## Formation energy, Young's modulus and elastic constant C12 of crystals of three elements

The following table contains calculated values of the formation energy, Young's modulus and elastic constant C12 for 13 crystals of three elements. The calculations were carried out in CP2K with PBE+D3. The values of the mean atomic mass follow directly from the chemical formula and are not calculated results.

\begin{tabular}{lrrrr}
\hline
crystal & formation energy (eV/atom) & Young's modulus (GPa) & mean atomic mass (u) & C12 (GPa) \\
\hline
B4SbAs3 (P-43m) & 0.14 & 256.5 & 48.7 & 59.19 \\
In2BP3 (I-4m2) & 0.02 & 101.0 & 55.6 & 32.75 \\
GaAlAs2 (P4/mmm) & -0.15 & 61.1 & 61.6 & 84.36 \\
GeSeS (P3m1) & -0.20 & 54.7 & 61.2 & 36.96 \\
CuAg3I4 (P-43m) & -0.38 & 13.9 & 111.8 & 31.16 \\
In2TeSe (R3m) & -0.44 & 32.5 & 109.1 & 17.34 \\
In2SeS (P-6m2) & -0.59 & 38.6 & 85.2 & 22.87 \\
In2SeS (R3m) & -0.59 & 39.3 & 85.2 & 22.16 \\
GaInS2 (P6\_3mc) & -0.68 & 54.1 & 62.2 & 25.97 \\
GaAlN2 (P4/mmm) & -0.71 & 439.5 & 31.2 & 17.39 \\
CdHgBr4 (P-4m2) & -0.85 & 10.3 & 105.4 & 5.31 \\
Lu2BiAs (R-3m) & -1.13 & 106.9 & 158.5 & 32.83 \\
CsRbBr2 (R-3m) & -2.05 & 14.1 & 94.5 & 5.58 \\
\hline
\end{tabular}

The highest elastic constant C12 in the table is found for GaAlAs2 (84.36 GPa), the lowest for CdHgBr4 (5.31 GPa). A higher elastic constant C12 tends to go with a higher formation energy in this table. Lu2BiAs and In2TeSe run against this tendency. Although Lu2BiAs has the higher elastic constant C12 (32.83 GPa, compared with 17.34 GPa for In2TeSe), its formation energy of -1.13 eV/atom is lower than the -0.44 eV/atom of In2TeSe. A similar elastic constant C12 does not imply a similar formation energy: In2BP3 and Lu2BiAs, at 32.75 GPa and 32.83 GPa, have a formation energy of 0.02 eV/atom and -1.13 eV/atom respectively. Taken together, the 3 crystals that contain arsenic give a mean elastic constant C12 of 58.79 GPa, the remaining ones a mean of 21.75 GPa.